Crystals that contain oxygen: formation energy and minimum direct gap

Table contents: formation energy and minimum direct gap of 12 crystals that contain oxygen, from PBE calculations performed with Quantum ESPRESSO 7.5. Mean atomic masses are derived from the formulae and do not result from the calculations.

| crystal | structure | formation energy (eV/atom) | minimum direct gap (eV) | mean atomic mass (u) |
|---|---|---|---|---|
| MgAl4CdO8 | F-43m | -2.660 | 3.5 | 26.6 |
| ZrMoH2O6 | R-3 | -1.768 | 1.9 | 28.5 |
| MgZnO2 | Cmmm | -2.003 | 2.0 | 30.4 |
| BaZrAl2O6 | I-42m | -2.859 | 3.0 | 37.9 |
| HfSiO4 | Pmc2_1 | -2.996 | 4.8 | 45.1 |
| Sr4Nb2O9 | P-3m1 | -2.874 | 3.1 | 45.4 |
| GaInCu2O4 | P2/m | -1.187 | 0.5 | 47.0 |
| K3Ta2NbO9 | P-3m1 | -2.616 | 2.1 | 47.7 |
| HfTiO4 | P2_1 | -3.242 | 2.6 | 48.4 |
| LiLaHf3PbO9 | P3m1 | -2.986 | 3.7 | 68.8 |
| BaSrSeO | P4/mmm | -2.050 | 1.7 | 80.0 |
| Ba3CdP2O | P4/mmm | -1.227 | 0.6 | 86.0 |

Crystals with a higher formation energy tend to have a smaller minimum direct gap. Compared with HfTiO4, MgAl4CdO8 has a higher formation energy (-2.660 eV/atom against -3.242 eV/atom), while its minimum direct gap is larger (3.5 eV against 2.6 eV).